The table below lists the net spin moment per atom and band gap of 13 crystals that contain iron, calculated with HSE06 in VASP 6.6.1. The structures used here had been relaxed beforehand with PBEsol.

```
crystal,net moment per atom (μB),band gap (eV)
Mg3FeF8 (Cmmm),0.3,4.40
InFeH2O4 (Amm2),0.0,3.46
ScFeBi2O6 (R3),0.5,3.35
InFe3O6 (R3),0.5,3.32
ScFeBiSbO6 (R3),0.5,2.97
LaFeSb2O6 (R3),0.5,2.56
FeRuBi2O6 (P4/mmm),0.6,0.00
FeO (rock salt),2.0,0.00
AlFeAs2Se6 (R3m),0.3,0.00
FeO (zinc blende),2.0,0.00
Fe2N (P-31m),2.1,0.00
FePb2TeSe2 (P3m1),0.7,0.00
FeTe (zinc blende),1.7,0.00
```

- In most cases, the crystals with the larger band gap showed the smaller net spin moment per atom.
- The trend did not hold for ScFeBi2O6 and AlFeAs2Se6: ScFeBi2O6 had the larger band gap (3.35 eV, against 0.00 eV for AlFeAs2Se6), but its net spin moment per atom, 0.5 μB, was larger than that of AlFeAs2Se6, 0.3 μB.
- The largest net spin moment per atom in the table was found for Fe2N, at 2.1 μB. The smallest net spin moment per atom was that of InFeH2O4, at 0.0 μB.